# Table of lattice parameter c, Fermi velocity, formation energy and mean nearest-neighbour distance for crystals of the NiAs type

We calculated lattice parameter c, Fermi velocity, formation energy and mean nearest-neighbour distance for 12 crystals of the NiAs type. The method was PBEsol. The program was VASP 6.6.1. The results are listed below.

| crystal | c (Å) | mean Fermi velocity (×10⁵ m/s) | formation energy (eV/atom) | mean nearest-neighbour distance (Å) |
|---|---|---|---|---|
| MgBi | 6.138 | 7.2 | -0.112 | 3.0429 |
| GaBi | 7.497 | 9.9 | 0.113 | 2.9644 |
| AgBi | 5.563 | 9.0 | 0.062 | 2.8733 |
| AgRu | 9.380 | 3.1 | 0.579 | 2.7051 |
| TaGe | 8.190 | 5.3 | -0.192 | 2.6998 |
| CuPt | 8.546 | 7.3 | -0.149 | 2.6426 |
| TiGe | 6.422 | 3.1 | -0.463 | 2.5966 |
| IrAs | 5.428 | 6.9 | -0.107 | 2.5476 |
| CrAs | 5.520 | 3.7 | -0.151 | 2.4852 |
| CoGe | 5.051 | 5.0 | -0.233 | 2.3701 |
| CrP | 5.949 | 3.5 | -0.603 | 2.2991 |
| CrN | 5.099 | 3.6 | -0.744 | 1.9984 |

Crystals with a larger mean nearest-neighbour distance mostly have a higher formation energy as well. MgBi and AgRu are one exception to this. The mean nearest-neighbour distance of MgBi is larger (3.0429 Å against 2.7051 Å). Its formation energy is lower (-0.112 eV/atom against 0.579 eV/atom). A further case runs against the tendency. For TaGe, the mean nearest-neighbour distance is 2.6998 Å, and for IrAs it is 2.5476 Å. The formation energy of TaGe is lower, at -0.192 eV/atom compared to -0.107 eV/atom for IrAs. AgRu and TaGe are close in mean nearest-neighbour distance (2.7051 Å and 2.6998 Å). They are far apart in formation energy (0.579 eV/atom and -0.192 eV/atom).